# Density and volume per atom for a set of crystals that contain tungsten

This file holds density and volume per atom for 7 crystals that contain tungsten. The values come from PBE calculations run in the unnamed code. The mean atomic mass is given by the formula of each crystal. It is not a result of the calculations.

| crystal | density (g/cm³) | volume per atom (Å³) | mean atomic mass (u) |
|---|---|---|---|
| CdW2 (P6/mmm) | 15.16 | 17.5 | 160.0 |
| W3Mo2 (Fmmm) | 15.45 | 16.0 | 148.7 |
| GaW2 (I4/mmm) | 15.37 | 15.8 | 145.8 |
| W3Se2 (P-3m1) | 13.18 | 17.9 | 141.9 |
| W3C2 (P6/mmm) | 11.04 | 17.3 | 115.1 |
| WSe2 (Fmmm) | 8.76 | 21.6 | 113.9 |
| WC4 (I422) | 7.70 | 10.0 | 46.4 |

In this table, the volume per atom says little about the density. Density is the mean atomic mass divided by the volume per atom. With mass in u and volume in Å³, multiply by 1.6605 to get g/cm³. CdW2 and W3C2 have nearly the same volume per atom (17.5 Å³ and 17.3 Å³). Their density differs clearly: 15.16 g/cm³ against 11.04 g/cm³. The volume per atom is largest for WSe2 and smallest for WC4. The values are 21.6 Å³ and 10.0 Å³.